**Lattice parameter b, density, mean nearest-neighbour distance and formation energy for crystals of space group P2/m**

Below are the lattice parameter b, density, mean nearest-neighbour distance and formation energy of 7 crystals of space group P2/m. These were computed, not measured. We used vdW-DF-cx as run in SIESTA 5.4.2.

<table>
<tr><th>crystal</th><th>b (Å)</th><th>density (g/cm³)</th><th>mean nearest-neighbour distance (Å)</th><th>formation energy (eV/atom)</th></tr>
<tr><td>AlIn5Ni2</td><td>3.26</td><td>7.56</td><td>2.733</td><td>0.1450</td></tr>
<tr><td>PtReS4</td><td>3.32</td><td>8.04</td><td>2.388</td><td>-0.4338</td></tr>
<tr><td>VPtTe2S2</td><td>3.36</td><td>7.17</td><td>2.504</td><td>-0.5337</td></tr>
<tr><td>TaPtTe2S2</td><td>3.40</td><td>8.79</td><td>2.563</td><td>-0.5483</td></tr>
<tr><td>PtSnS4</td><td>3.64</td><td>6.09</td><td>2.442</td><td>-0.5576</td></tr>
<tr><td>NbPtTe2S2</td><td>3.39</td><td>7.80</td><td>2.568</td><td>-0.5682</td></tr>
<tr><td>VSnS4</td><td>3.46</td><td>4.14</td><td>2.415</td><td>-0.7736</td></tr>
</table>

A larger lattice parameter b generally went with a lower formation energy. This was a tendency, not a strict rule. The tendency failed for TaPtTe2S2 and NbPtTe2S2. TaPtTe2S2 had a larger lattice parameter b (3.40 Å against 3.39 Å). But its formation energy of -0.5483 eV/atom was higher than the -0.5682 eV/atom of NbPtTe2S2. Of all the crystals, PtSnS4 reached the largest lattice parameter b: 3.64 Å. AlIn5Ni2 had the smallest lattice parameter b: 3.26 Å.